Calculated distance to the site's neighbours, change in volume per atom and density of states near the Fermi level of point defects in crystals that contain indium

Listed below are 6 point defects in crystals that contain indium with their distance to the site's neighbours, change in volume per atom and density of states near the Fermi level. All values were calculated with r2SCAN+D3(BJ), using VASP 6.6.1.

\begin{tabular}{lrrrrr}
\hline
crystal & crystal structure & defect & mean distance to neighbours (Å) & change in volume (\%) & DOS within 0.4 eV of the Fermi level (states/eV per atom) \\
\hline
In2Sb2Te5Se & Cm & 10\% Bi & 3.00 & -0.952 & 0.30 \\
In3Sb2P & P3m1 & 25\% Ge & 2.66 & -3.399 & 0.21 \\
AlInAs2 & P-3m1 & 25\% Sn & 3.09 & 7.456 & 0.29 \\
Mg2In & P-62m & 16.7\% Au & 3.03 & -3.969 & 0.33 \\
InBSbN & P3m1 & 25\% Si, −1.2\% biaxial strain in the (0001) plane & 1.94 & 4.043 & 0.15 \\
Al5InAs6 & P-3m1 & Si-doped, cell of 36 atoms & 2.60 & -0.092 & 0.24 \\
\hline
\end{tabular}

On the whole, the distance to the site's neighbours is larger where the density of states near the Fermi level is higher. In2Sb2Te5Se with 10% Bi and AlInAs2 with 25% Sn are an exception. The density of states near the Fermi level of In2Sb2Te5Se with 10% Bi, 0.30 states/eV per atom, exceeds that of AlInAs2 with 25% Sn, 0.29 states/eV per atom, yet the distance to the site's neighbours of In2Sb2Te5Se with 10% Bi is smaller: 3.00 Å against 3.09 Å.

At the top of the range in distance to the site's neighbours stands AlInAs2 with 25% Sn, with 3.09 Å. At the bottom stands InBSbN with 25% Si, with 1.94 Å. Taking the 3 crystals that contain antimony, the distance to the site's neighbours averages 2.53 Å, against 2.91 Å for the remainder.